## Poisson's ratio and elastic constant C13 of crystals of space group P6/mmm

For 10 crystals of space group P6/mmm, the Poisson's ratio and elastic constant C13 were calculated with PBEsol in VASP, and the results are collected in the table.

```
crystal  Poisson's ratio  C13 (GPa)
LaPd5              0.339        108
YH2Cl              0.327          0
LaRu3B2            0.303        149
RhPb               0.302         75
YRu3B2             0.295        152
WSe3               0.283         19
WS3                0.275         22
HfAl2              0.265         78
WO3                0.241         32
YSc3B8             0.131         79
```

Knowing the elastic constant C13 of a crystal in this table says little about its Poisson's ratio. Of the crystals in the table, LaPd5 has the highest Poisson's ratio at 0.339, and YSc3B8 has the lowest, at 0.131. A steady rise in Poisson's ratio is seen in WO3 0.241, WS3 0.275, WSe3 0.283, where one element moves down its group and the rest stays unchanged.